# Crystals that contain tellurium: minimum direct gap and entropy at 298 K

The table lists the minimum direct gap and entropy at 298 K of 6 crystals that contain tellurium, calculated with PBEsol in VASP 6.6.1.

```
crystal,structure,minimum direct gap (eV),entropy at 298 K (J/(K·mol of atoms))
GePbTeSe,R3m,0.398,48.1
Cd2TeSe,P-4m2,0.402,45.4
KCuTe,P6_3/mmc,0.661,43.1
ZnCd3Te4,P-43m,0.751,45.8
Mg3CdTe4,P-43m,1.807,41.0
MgTe,wurtzite,2.387,39.2
```

In this set, the minimum direct gap is largest for MgTe (2.387 eV) and smallest for GePbTeSe (0.398 eV). Across the table, minimum direct gap and entropy at 298 K mostly move in opposite directions, a larger minimum direct gap usually meaning a lower entropy at 298 K. Compare ZnCd3Te4 and Cd2TeSe: ZnCd3Te4 has the larger minimum direct gap, 0.751 eV against 0.402 eV, yet its entropy at 298 K of 45.8 J/(K·mol of atoms) is higher than the 45.4 J/(K·mol of atoms) found for Cd2TeSe.